**Computed bulk modulus, elastic constant C11 and volume per atom for crystals of space group P-3m1**

Calculations with GFN1-xTB in tblite 0.8.0 gave the bulk modulus, elastic constant C11 and volume per atom listed here for 7 crystals of space group P-3m1.

| crystal | bulk modulus (GPa) | C11 (GPa) | volume per atom (Å³) |
|---|---|---|---|
| GeSn | 55 | 65.0 | 28.551 |
| SiSn5 | 58 | 82.7 | 31.911 |
| Si2Sn | 67 | 105.5 | 24.878 |
| Al3AsP2 | 88 | 137.8 | 16.990 |
| Si2Ge | 81 | 142.6 | 22.700 |
| W2Se3S | 57 | 187.9 | 18.333 |
| V3WC4 | 195 | 368.8 | 9.197 |

A higher elastic constant C11 tended to go with a smaller volume per atom. One exception was SiSn5: its elastic constant C11 was higher than that of GeSn (82.7 GPa against 65.0 GPa), yet its volume per atom was larger (31.911 Å³ against 28.551 Å³).

Averaged over the 3 crystals that contain tin, the elastic constant C11 was 84.4 GPa, compared with 209.3 GPa for the others. V3WC4 had the highest elastic constant C11, 368.8 GPa, and GeSn the lowest, 65.0 GPa.